The table below gives the lattice parameter c, formation energy and transverse speed of sound of 7 crystals of space group C222, all calculated with PET-OMat-S+D3(BJ) in UPET.

| crystal | c (Å) | formation energy (eV/atom) | transverse speed of sound (km/s) |
|---|---|---|---|
| Al5InP6 | 5.52 | -0.510 | 3.92 |
| In4CuAgAs2Te4 | 6.26 | -0.182 | 1.73 |
| Al5InAs6 | 5.74 | -0.364 | 3.01 |
| WMo2Si6 | 6.53 | -0.525 | 4.40 |
| AlGa2In2P5 | 5.61 | -0.334 | 3.09 |
| Ga2InSb3 | 6.28 | -0.057 | 2.05 |
| Al3SbAs2 | 5.84 | -0.269 | 2.98 |

Of all the crystals here, Ga2InSb3 has the highest formation energy (-0.057 eV/atom) and WMo2Si6 the lowest (-0.525 eV/atom). Broadly, the higher the transverse speed of sound, the lower the formation energy, though the rule is not strict. Take AlGa2In2P5 and Al5InAs6, which do not fit: the transverse speed of sound of AlGa2In2P5 is higher (3.09 km/s, against 3.01 km/s for Al5InAs6), whilst its formation energy is higher (-0.334 eV/atom, against -0.364 eV/atom).